Results for crystals of space group I4/m that contain nitrogen: lattice parameter c and mean nearest-neighbour distance

Using UPET at the PET-MAD-S 1.6 level, we obtain the lattice parameter c and mean nearest-neighbour distance of 9 crystals of space group I4/m that contain nitrogen, listed in the table.

```json
[
  {"crystal": "V4N5", "c (Å)": 3.97, "mean nearest-neighbour distance (Å)": 1.947},
  {"crystal": "Ti4NbN5", "c (Å)": 4.27, "mean nearest-neighbour distance (Å)": 2.097},
  {"crystal": "ZrTi4N5", "c (Å)": 4.33, "mean nearest-neighbour distance (Å)": 2.102},
  {"crystal": "Ta4N5", "c (Å)": 4.26, "mean nearest-neighbour distance (Å)": 2.103},
  {"crystal": "Nb4N5", "c (Å)": 4.27, "mean nearest-neighbour distance (Å)": 2.108},
  {"crystal": "Sc4GaN5", "c (Å)": 4.47, "mean nearest-neighbour distance (Å)": 2.196},
  {"crystal": "Sc4InN5", "c (Å)": 4.52, "mean nearest-neighbour distance (Å)": 2.215},
  {"crystal": "Zr4HfN5", "c (Å)": 4.59, "mean nearest-neighbour distance (Å)": 2.274},
  {"crystal": "YIn4N5", "c (Å)": 4.76, "mean nearest-neighbour distance (Å)": 2.289}
]
```

Sorting by mean nearest-neighbour distance, we find that the lattice parameter c mostly rises along with it. A comparison of Ta4N5 and Ti4NbN5 runs against this tendency. Ta4N5 has the larger mean nearest-neighbour distance of the two (2.103 Å against 2.097 Å), while its lattice parameter c (4.26 Å) is smaller than that of Ti4NbN5 (4.27 Å).